Maximum atomic spin moment and mean nearest-neighbour distance computed for crystals that contain iron

The table lists the maximum atomic spin moment and mean nearest-neighbour distance of 11 crystals that contain iron, calculated with PBE in GPAW.

| crystal | structure | max. spin moment of an atom (μB) | mean nearest-neighbour distance (Å) |
|---|---|---|---|
| GeFe2O4 | spinel | 3.519 | 1.905 |
| MnFeNi2 | Pmmm | 3.222 | 2.525 |
| FeSn | P6/mmm | 1.952 | 2.665 |
| Cr2FeSe2S2 | C2/m | 2.992 | 2.437 |
| FeAuTe2 | P-3m1 | 1.183 | 2.707 |
| MnAlFe2 | Heusler | 2.267 | 2.462 |
| Fe3NiN | Pm-3m | 2.426 | 2.050 |
| CrFeO3 | R32 | 3.663 | 1.957 |
| Fe2PdPt | P4/mmm | 2.918 | 2.694 |
| YFeTe3 | cubic perovskite | 2.260 | 2.793 |
| FeO | R-3m | 3.362 | 2.149 |

- There is a tendency for the mean nearest-neighbour distance to be smaller when the maximum atomic spin moment is larger.
- MnFeNi2 and Fe3NiN run counter to this tendency. The maximum atomic spin moment of MnFeNi2 (3.222 μB) exceeds that of Fe3NiN (2.426 μB), whereas the mean nearest-neighbour distance of MnFeNi2 (2.525 Å) is larger than that of Fe3NiN (2.050 Å).
- Of all entries, YFeTe3 has the largest mean nearest-neighbour distance (2.793 Å) and GeFe2O4 the smallest mean nearest-neighbour distance (1.905 Å).